For this exercise I calculated the band gaps of 11 crystals of space group P1 with PBE, running GPAW 26.7.0, and collected the results in the table below. For the structures themselves I relied on a prior relaxation with PBEsol. The mean atomic mass in the table is not a result of the calculations. It follows from the formula alone.

<table>
<tr><th>crystal</th><th>mean atomic mass (u)</th><th>band gap (eV)</th></tr>
<tr><td>SiCO4</td><td>17.3</td><td>6.9</td></tr>
<tr><td>SiGeN2O</td><td>28.9</td><td>3.8</td></tr>
<tr><td>Al3Ga3PN5</td><td>32.6</td><td>1.7</td></tr>
<tr><td>Al12BiSb2As3P6</td><td>49.5</td><td>0.6</td></tr>
<tr><td>Cd4Si2GeSnN8</td><td>50.6</td><td>1.1</td></tr>
<tr><td>Si10Ge5Pb</td><td>53.2</td><td>0.3</td></tr>
<tr><td>HfTiW2O8</td><td>60.2</td><td>0.0</td></tr>
<tr><td>Ga12BiSb2As3P6</td><td>70.8</td><td>0.0</td></tr>
<tr><td>Sn4Se5S3</td><td>80.5</td><td>1.3</td></tr>
<tr><td>In12BiSb2As3P6</td><td>93.4</td><td>0.0</td></tr>
<tr><td>TaNbSb2</td><td>129.3</td><td>0.0</td></tr>
</table>

- The 3 crystals that contain oxygen have a mean band gap of 3.6 eV. For the others the mean is 0.6 eV.
- As a rule, where the band gap is larger, the mean atomic mass is lower.
- There are exceptions, such as Sn4Se5S3 and Si10Ge5Pb: Sn4Se5S3 has the larger band gap (1.3 eV against 0.3 eV), yet its mean atomic mass is higher (80.5 u against 53.2 u).